## Calculated Debye temperature and lattice parameter c for crystals of space group Aem2 that contain germanium

The Debye temperature and lattice parameter c of 7 crystals of space group Aem2 that contain germanium were calculated with PET-OMat-S, using UPET 0.3.1, and are given in the table.

| crystal | elastic Debye temperature (K) | c (Å) |
|---|---|---|
| VMoSi2Ge2 | 581.5 | 8.09 |
| MgGePb2N4 | 241.1 | 9.14 |
| Hf3TaSiGe | 352.3 | 9.29 |
| Zn2GeSnAs4 | 271.0 | 11.68 |
| CuAgHgGeSe4 | 182.3 | 11.68 |
| Cd2GeSnAs4 | 222.4 | 12.04 |
| Ag2HgGeTe3Se | 152.5 | 12.60 |

The Debye temperature of VMoSi2Ge2, 581.5 K, is the highest in the table. That of Ag2HgGeTe3Se, 152.5 K, is the lowest. A larger lattice parameter c generally goes with a lower Debye temperature here, though not in every case. Hf3TaSiGe and MgGePb2N4 go against this: Hf3TaSiGe has the larger lattice parameter c (9.29 Å against 9.14 Å) but the higher Debye temperature (352.3 K against 241.1 K).